# A table of volume per atom, band gap and formation energy for crystals that contain tellurium

We used SIESTA with revPBE to calculate the volume per atom, band gap and formation energy of 8 crystals that contain tellurium, and the table summarizes what came out.

| crystal | structure | volume per atom (Å³) | band gap (eV) | formation energy (eV/atom) |
|---|---|---|---|---|
| Zn5Te2Se2S | R3m | 25.870 | 0.606 | -0.5779 |
| Al4TeSe2S | Cm | 25.949 | 0.000 | -0.4519 |
| Ga4TeSe2S | Cm | 26.803 | 0.629 | -0.4574 |
| Zn3Cd2Te3Se2 | Cm | 30.199 | 0.796 | -0.4924 |
| In4TeSe2S | Cm | 31.339 | 0.323 | -0.4587 |
| Mg2Cd2TeSe3 | Cm | 31.446 | 1.103 | -0.8780 |
| Cd5Te2Se2S | R3m | 32.010 | 0.192 | -0.5207 |
| GeSnSb4Te8 | P2/m | 32.213 | 0.000 | -0.0363 |

On the whole, crystals with a higher formation energy tend to have a smaller band gap, although the trend is not without exceptions. Ga4TeSe2S and Cd5Te2Se2S go against this tendency: with a formation energy of -0.4574 eV/atom, Ga4TeSe2S exceeds Cd5Te2Se2S (-0.5207 eV/atom) in this respect, yet its band gap, 0.629 eV, is larger than that of Cd5Te2Se2S, 0.192 eV. For the 3 crystals that contain cadmium, the mean band gap comes to 0.697 eV, and for the rest it comes to 0.312 eV. Going down the group in the series Al4TeSe2S 0.000 eV, Ga4TeSe2S 0.629 eV, In4TeSe2S 0.323 eV, the band gap does not change in one direction throughout. Al4TeSe2S and Ga4TeSe2S differ little in formation energy, at -0.4519 eV/atom and -0.4574 eV/atom, but clearly in band gap, at 0.000 eV and 0.629 eV.

Calculated band gaps at the revPBE level tend to be smaller than measured ones.